Below you will find 6 films with (0001) faces. Their ionisation energy and electron affinity were calculated with LDA, and CP2K 2026.2 was the program used. One detail to keep in mind is that the crystal structures were relaxed with PBE before these calculations were made.

| crystal | crystal structure | film | ionisation energy (eV) | electron affinity (eV) |
|---|---|---|---|---|
| NaMo3S3(0001) | P6_3/m | 8.9 Å | 4.8 | 4.647 |
| Rb2KBi(0001) | – | 12 Å, K at the surface | 2.6 | 2.500 |
| Y2O3(0001) | R-3c | 15.2 Å | 3.8 | 1.320 |
| CsRb2Bi(0001) | – | 12 Å, Cs at the surface | 2.1 | 2.099 |
| Cu3AgO2(0001) | R-3m | 12.5 Å | 5.8 | 5.066 |
| Rb3Bi(0001) | – | 12 Å, Rb at the surface | 2.4 | 2.360 |

Next, compare ionisation energy and electron affinity. In this table, a higher ionisation energy usually goes along with a larger electron affinity. Looking closely, Y2O3(0001) and Rb3Bi(0001) do not fit the pattern. The ionisation energy is 3.8 eV for Y2O3(0001) and 2.4 eV for Rb3Bi(0001), while the electron affinity is 1.320 eV for Y2O3(0001) and 2.360 eV for Rb3Bi(0001), so the electron affinity of Y2O3(0001) is smaller.

Looking down the column, Cu3AgO2(0001) has the highest ionisation energy in the table (5.8 eV), while CsRb2Bi(0001) has the lowest (2.1 eV). The 3 crystals that contain rubidium have a mean ionisation energy of 2.4 eV. For the others, the mean is 4.8 eV.